Crystals that contain potassium: net spin moments per atom

Here are net spin moments per atom for 6 crystals that contain potassium. The calculations used HSEsol and were carried out in VASP 6.6.1. The input structures had been relaxed with PBEsol. The column of mean atomic mass comes from the chemical formula alone.

```
crystal          structure  mean atomic mass (u)  net moment per atom (μB)
KMnF3     cubic perovskite                  30.2                       0.0
KNiF3     cubic perovskite                  31.0                       0.0
KCoF3               P4/mmm                  31.0                       0.0
K2MoCl6              Fm-3m                  43.0                       0.2
KVCu3S4              P-43m                  45.4                       0.1
KMnCu3S4             P-43m                  45.9                       0.3
```

The mean net spin moment per atom is 0.0 μB for the 3 crystals that contain fluorine. For the remaining crystals it is 0.2 μB. Where the net spin moment per atom is larger, the mean atomic mass is usually higher too. K2MoCl6 and KVCu3S4 run against this tendency. The net spin moment per atom of K2MoCl6 is larger, at 0.2 μB against 0.1 μB. Yet its mean atomic mass is lower, at 43.0 u against 45.4 u.